We ran AM05 calculations in SIESTA on 7 crystals that contain germanium and collected their longitudinal speed of sound, mean nearest-neighbour distance and density in the table below.

```
crystal     structure  longitudinal speed of sound (km/s)  mean nearest-neighbour distance (Å)  density (g/cm³)
SiGeO4          F-43m                               8.540                                 1.64              2.4
MgGeN2            R3m                               7.090                                 1.89              4.2
GeO2           rutile                               7.735                                 1.90              6.0
LiAlGe   half-Heusler                               6.321                                 2.59              3.3
Ge3SeS2         P-3m1                               5.153                                 2.72              4.9
GeSn2S3         P-3m1                               4.737                                 2.81              5.0
Ba3GeO          Pm-3m                               3.755                                 2.90              5.4
```

Of all the entries, SiGeO4 has the highest longitudinal speed of sound, at 8.540 km/s, and Ba3GeO has the lowest, at 3.755 km/s. There is a rough trend in the table: a higher longitudinal speed of sound mostly comes with a smaller mean nearest-neighbour distance. An exception to watch for is GeO2. Its longitudinal speed of sound of 7.735 km/s is above the 7.090 km/s of MgGeN2, and still its mean nearest-neighbour distance (1.90 Å) is larger than that of MgGeN2 (1.89 Å).